### Crystals that contain cadmium: band gap, mean nearest-neighbour distance, formation energy and density

The table below lists the band gap, mean nearest-neighbour distance, formation energy and density of 9 crystals that contain cadmium, calculated with PBE+D4 in CP2K 2026.2.

```
crystal        structure  band gap (eV)  mean nearest-neighbour distance (Å)  formation energy (eV/atom)  density (g/cm³)
Mg4Zn3CdTe8          R3m          1.185                                 2.70                     −0.6521             4.66
Cd3HgS4               Pm          0.648                                 2.55                     −0.5903             5.37
CdSe         zinc blende          0.555                                 2.66                     −0.5892             5.50
Cd3HgSe2S2          P3m1          0.260                                 2.60                     −0.5059             5.75
Cd3HgSe4              Pm          0.164                                 2.66                     −0.4444             6.06
Cd3HgTe4              Pm          0.348                                 2.84                     −0.2857             6.16
CdTe5               Pmna          0.000                                 3.02                      0.0848             6.55
Cd4Cu7Ag            Amm2          0.000                                 2.60                      0.0449             9.19
Cd4CuAg7           P-3m1          0.000                                 2.76                      0.0629             9.38
```

As a rule, though not without exceptions, a larger band gap goes together with a lower density in this table. This does not hold for Cd3HgTe4 and Cd3HgSe2S2. Although the band gap of Cd3HgTe4 is larger (0.348 eV compared with 0.260 eV), its density is higher (6.16 g/cm³ compared with 5.75 g/cm³). Along Cd3HgS4 0.648 eV, Cd3HgSe4 0.164 eV, Cd3HgTe4 0.348 eV, where a single element moves down its group, the band gap goes up at some steps and down at others.